**On the volume per atom and band gap of crystals that contain cadmium**

For 15 crystals that contain cadmium, volume per atom and band gap were calculated with LDA in CP2K and are tabulated below. The mean atomic mass is not a calculated result but follows from the formula.

| crystal | structure | volume per atom (Å³) | mean atomic mass (u) | band gap (eV) |
|---|---|---|---|---|
| CdTiO3 | R-3 | 11.5 | 42 | 3.00 |
| MgZn2CdSe2S2 | Cm | 22.6 | 61 | 1.43 |
| Y2CdS4 | spinel | 24.0 | 60 | 0.83 |
| Cd3SeS2 | Imm2 | 25.4 | 80 | 0.64 |
| Cd4Te3Se | P-4m2 | 32.0 | 114 | 0.50 |
| CdHg3O4 | Pm | 14.8 | 97 | 0.34 |
| CdSnP2 | R3m | 24.7 | 73 | 0.00 |
| Cd5HgSe6 | P-3m1 | 22.0 | 103 | 0.00 |
| ZnCdSn2Sb4 | I-4 | 31.6 | 113 | 0.00 |
| Zn2Cd2TeS3 | P3m1 | 23.4 | 72 | 0.00 |
| Cd3SnTe2Se2 | P4mm | 25.2 | 109 | 0.00 |
| HgCdSe2 | Cm | 27.8 | 118 | 0.00 |
| YCd | CsCl type | 24.2 | 101 | 0.00 |
| Zn2Cd3O5 | I4/mmm | 11.6 | 55 | 0.00 |
| CdHg4Te4Se | R-3m | 25.8 | 150 | 0.00 |

Crystals whose mean atomic mass is higher tend to have a larger volume per atom as well. One case against the tendency is CdHg3O4 versus Y2CdS4: mean atomic mass 97 u against 60 u, but volume per atom 14.8 Å³ against 24.0 Å³, so the volume per atom of CdHg3O4 is smaller. With 32.0 Å³, Cd4Te3Se tops the table in volume per atom. At the bottom is CdTiO3, with 11.5 Å³.

Volumes from LDA are usually slightly smaller than measured ones, which makes the densities slightly too high.